Results for crystals that contain silicon: volumes per atom

Below you will find volumes per atom of 15 crystals that contain silicon. The numbers come from Tersoff calculations run in LAMMPS. The mean atomic mass in the table is not a calculated result. It follows directly from the formula.

```
crystal,structure,volume per atom (Å³),mean atomic mass (u)
Si2Ge,P-3m1,20.854,43
SiGe15,P3m1,22.451,70
Si3Ge13,Cm,22.106,64
SiGe,Cc,21.273,50
Si13Ge3,Cm,20.485,36
Si5Ge7,P3m1,21.493,54
SiGe2,C2/m,21.711,58
SiO2,P2_13,16.000,20
SiC3,Cm,8.887,16
Si3Ge,Cmcm,20.644,39
SiO2,I-42d,15.937,20
Si5Ge,Cm,22.421,36
Si5Ge3,Pmm2,20.953,45
Si9C,Cm,17.499,26
SiGe,Pnma,21.272,50
```

SiGe15 comes out on top for volume per atom with 22.451 Å³, while SiC3 sits at the bottom with 8.887 Å³. Sorting by mean atomic mass mostly sorts by volume per atom as well: crystals with a higher mean atomic mass generally show a larger volume per atom. The trend breaks for SiGe (Pnma) and Si5Ge. With 50 u against 36 u, the mean atomic mass of SiGe (Pnma) is higher, while its volume per atom of 21.272 Å³ is smaller than the 22.421 Å³ of Si5Ge. Averaged over the 11 crystals that contain germanium, the volume per atom is 21.424 Å³. The others average 14.581 Å³.